Films with (110) faces and their calculated net spin moment per atom, ionisation energy and electron affinity

I used the unnamed code with PBE to calculate the net spin moment per atom, ionisation energy and electron affinity of 7 films with (110) faces, and the table lists the results.

```
crystal	crystal structure	film	net moment per atom (μB)	ionisation energy (eV)	electron affinity (eV)
Cu2P2O7(110)	C2/m	5.2 Å	0.182	6.999	6.692
HfVO4(110)	I4_1md	7.1 Å	0.167	4.750	4.677
TiTaO4(110)	I4_1md	9.5 Å	0.166	4.381	4.284
Cs3CoF6(110)	Fm-3m	6.8 Å	0.400	4.477	4.107
NaFeF3(110)	Cmcm	9.0 Å	0.800	4.099	3.783
Cs2TlMoF6(110)	Fm-3m	6.8 Å	0.300	2.931	1.772
K2MgMnF6(110)	C2/m	12.4 Å	0.500	3.469	1.266
```

Where one crystal has a larger net spin moment per atom than another, its electron affinity is in most cases smaller. Cu2P2O7(110) does not fit this tendency: its net spin moment per atom is larger than that of TiTaO4(110) (0.182 μB against 0.166 μB), yet its electron affinity is larger (6.692 eV against 4.284 eV). Among these crystals, the net spin moment per atom reaches its maximum of 0.800 μB for NaFeF3(110) and its minimum of 0.166 μB for TiTaO4(110).